The formation energy and maximum atomic spin moment given below for 13 crystals of space group C2 were obtained from PBE+U calculations performed with VASP 6.6.1.

<table>
<tr><th>crystal</th><th>formation energy (eV/atom)</th><th>max. spin moment of an atom (μB)</th></tr>
<tr><td>Li2MnNi2O6</td><td>-1.61</td><td>3.15</td></tr>
<tr><td>LiV5Cu6O12</td><td>-1.63</td><td>1.90</td></tr>
<tr><td>Fe5SbO8</td><td>-1.68</td><td>4.28</td></tr>
<tr><td>Sr2CoCu2O5</td><td>-1.83</td><td>2.48</td></tr>
<tr><td>MgV2C4O12</td><td>-2.13</td><td>1.90</td></tr>
<tr><td>Sr4VFe8O17</td><td>-2.15</td><td>4.29</td></tr>
<tr><td>Li5FeGe2O8</td><td>-2.23</td><td>4.23</td></tr>
<tr><td>Li2TiCo2O5</td><td>-2.26</td><td>2.69</td></tr>
<tr><td>Ba2SrCr6O15</td><td>-2.35</td><td>2.92</td></tr>
<tr><td>LaCo3B4O12</td><td>-2.36</td><td>3.15</td></tr>
<tr><td>SrCr2B2O7</td><td>-2.59</td><td>2.85</td></tr>
<tr><td>Sr6Cr5O15</td><td>-2.69</td><td>2.77</td></tr>
<tr><td>Ba3V4O9</td><td>-2.73</td><td>1.89</td></tr>
</table>

We find no consistent trend linking the formation energy to the maximum atomic spin moment among the entries listed.